Band gaps for a set of crystals of space group Cm

The following 15 crystals of space group Cm were calculated with PBE+D3(BJ) in SIESTA 5.4.2, and the table gives their band gaps. All calculations used geometries relaxed beforehand with PBE. The mean atomic mass requires no calculation beyond the formula of each crystal.

```
crystal	band gap (eV)	mean atomic mass (u)
SiGeN2O	3.54	29
Al2GaN3	3.28	28
Na4SiGeO6	3.24	24
Al5Ga3N8	3.19	29
Al3InO6	3.02	29
Ga3InO6	1.59	42
GaInS3	0.99	56
Al3BP4	0.85	27
Ga2InN3	0.62	49
Ga3AlAs4	0.54	67
Sb4Te5Se	0.31	120
Ca4LiGaAs4	0.26	54
Ga5Sb2As3	0.00	82
Al3Ga3As2N4	0.00	41
GaIn2Sb2As	0.00	103
```

A higher mean atomic mass mostly goes with a smaller band gap in this set. The tendency does not hold for GaInS3 compared with Al3Ga3As2N4. With a higher mean atomic mass (56 u, against 41 u for Al3Ga3As2N4), GaInS3 has a larger band gap, 0.99 eV against 0.00 eV.

One more exception is given by SiGeN2O and Al3BP4. Although the mean atomic mass of SiGeN2O is higher (29 u compared with 27 u), the band gap of SiGeN2O is larger (3.54 eV compared with 0.85 eV). For the 4 crystals in the table that contain oxygen, the band gap averages 2.85 eV. The remaining crystals average 0.91 eV.